Calculated mean nearest-neighbour distance, band gap and density of crystals of space group R-3c

Calculations with r2SCAN+rVV10 in the unnamed plane-wave code give the mean nearest-neighbour distance, band gap and density of the 9 crystals of space group R-3c collected in the table.

```
crystal  mean nearest-neighbour distance (Å)  band gap (eV)  density (g/cm³)
La2O3                                  2.394            4.1              6.2
Sc2O3                                  2.060            4.8              3.9
Al2O3                                  1.854            7.1              4.0
InBO3                                  1.534            3.6              5.5
ScBO3                                  1.526            4.8              3.5
GaBO3                                  1.498            5.1              5.0
AlBO3                                  1.486            6.8              3.6
MgCO3                                  1.446            5.8              3.1
CO2                                    1.161            7.3              1.8
```

No crystal in the table exceeds CO2 in band gap, which reaches 7.3 eV there, and none falls below InBO3, at 3.6 eV. There is a tendency for density and band gap to run in opposite directions: a higher density generally comes with a smaller band gap. An exception is Al2O3: its density is higher than that of ScBO3 (4.0 g/cm³ against 3.5 g/cm³), yet its band gap is larger (7.1 eV against 4.8 eV). Along AlBO3 6.8 eV, GaBO3 5.1 eV, InBO3 3.6 eV, where one element moves down its group while the rest stay the same, the band gap decreases step by step.